We calculated the mean nearest-neighbour distance and surface energy of 6 films with (010) faces. The method was PET-OMat-S, and the program was UPET. The results are in the table.

| crystal | crystal structure | film | mean nearest-neighbour distance (Å) | surface energy (J/m²) |
|---|---|---|---|---|
| Ti3MoN2(010) | Imm2 | 8.3 Å | 2.01 | 1.788 |
| Ni2SiGe(010) | Pmc2_1 | 5.7 Å | 2.28 | 1.790 |
| Fe3Co2(010) | Fmmm | 4.0 Å | 2.40 | 2.340 |
| Ta2AsP(010) | Imm2 | 6.8 Å | 2.52 | 2.392 |
| Fe5Co(010) | Cmmm | 6.0 Å | 2.45 | 2.551 |
| WMo(010) | Cmmm | 4.4 Å | 2.58 | 2.851 |

The mean nearest-neighbour distance ranged from 2.01 Å for Ti3MoN2(010) to 2.58 Å for WMo(010). A higher surface energy generally went with a larger mean nearest-neighbour distance. This was a tendency, not a strict rule. Compare Fe5Co(010) with Ta2AsP(010). The surface energy of Fe5Co(010) was 2.551 J/m², that of Ta2AsP(010) was 2.392 J/m². The mean nearest-neighbour distance came to 2.45 Å and 2.52 Å. So the mean nearest-neighbour distance of Fe5Co(010) was smaller, against the tendency.